The lattice parameter a, density and band gap of crystals of space group P3m1, calculated

For 7 crystals of space group P3m1, the table shows lattice parameter a, density and band gap. These are results of PBEsol+U calculations run in Quantum ESPRESSO.

```
crystal  a (Å)  density (g/cm³)  band gap (eV)
HgZnTe2  4.446             6.89            0.0
ZnHgSe2  4.150             6.87            0.0
ZnHgS2   3.958             6.14            0.4
BaTiTe3  4.934             5.75            0.3
BaTiSe3  4.568             5.32            0.7
MgZnO2   3.274             4.25            2.1
MgZnSeS  3.973             3.71            1.7
```

The density ranges from 3.71 g/cm³ for MgZnSeS to 6.89 g/cm³ for HgZnTe2. As a rule, though with exceptions, a crystal with a higher density here has a smaller band gap. ZnHgS2 and BaTiTe3 are an exception. The density of ZnHgS2, 6.14 g/cm³, exceeds that of BaTiTe3, 5.75 g/cm³, yet the band gap of ZnHgS2 is larger: 0.4 eV against 0.3 eV.